### Calculated maximum shift of a host atom, defect formation energy, outward shift of the neighbours and maximum gap near the Fermi level for a set of point defects in crystals that contain antimony

VASP 6.6.1 calculations with LDA give the maximum shift of a host atom, defect formation energy, outward shift of the neighbours and maximum gap near the Fermi level of the 12 point defects in crystals that contain antimony listed here.

| crystal | crystal structure | defect | max. shift of a host atom (Å) | defect formation energy (eV) | mean outward shift of neighbours (Å) | max. gap near the Fermi level (eV) |
|---|---|---|---|---|---|---|
| Li2TaSbO6 | R3 | Li vacancy (site 1 of 2), cell of 39 atoms | 0.12 | 5.527 | 0.112 | 3.16 |
| KMgSb | P4/nmm | Mg vacancy, cell of 23 atoms | 0.11 | 2.522 | 0.002 | 1.24 |
| Al3Sb2As | Imm2 | Al vacancy (next to 2 As and 2 Sb), cell of 29 atoms | 0.35 | 3.107 | −0.257 | 0.88 |
| Al6Sb2As3P | Pmm2 | Al vacancy (site 1 of 6), cell of 23 atoms | 0.27 | 3.812 | −0.128 | 0.74 |
| TaSbO5 | Pm | O vacancy (next to 2 Sb and 1 Ta), cell of 27 atoms | 0.24 | 4.021 | −0.007 | 0.73 |
| ScSnSbTe4 | – | Sn-on-Sb antisite, sheet, cell of 28 atoms | 0.04 | −0.285 | 0.025 | 0.53 |
| SnBiSbS4 | – | Bi-on-Sb antisite, sheet, cell of 28 atoms | 0.12 | −0.318 | 0.056 | 0.53 |
| Sb2TeSe2 | – | Sb vacancy (next to 3 Se and 3 Te), sheet, cell of 34 atoms | 0.43 | 2.004 | −0.194 | 0.52 |
| GaAlSb2 | R3m | Sb-on-Ga antisite, cell of 28 atoms | 0.30 | 1.647 | 0.279 | 0.33 |
| GeBiSbTe4 | – | Ge vacancy, sheet, cell of 27 atoms | 0.31 | 1.445 | −0.292 | 0.31 |
| GeSb2Te3Se | – | Te-on-Se antisite, sheet, cell of 28 atoms | 0.17 | 0.244 | 0.090 | 0.27 |
| BiSb3Te6 | – | Te-on-Sb antisite (site 1 of 3), sheet, cell of 20 atoms | 0.33 | 0.923 | 0.080 | 0.21 |

Crystals with a higher defect formation energy mostly have a larger maximum gap near the Fermi level as well. Compared with the Bi-on-Sb antisite in SnBiSbS4, the Ge vacancy in GeBiSbTe4 has a higher defect formation energy, 1.445 eV against −0.318 eV, but a smaller maximum gap near the Fermi level, 0.31 eV against 0.53 eV. Averaged over the 5 crystals that contain tellurium, the maximum gap near the Fermi level is 0.37 eV. The remaining crystals average 1.09 eV. All defects are neutral. Their energies are for atom exchange with the pure elements.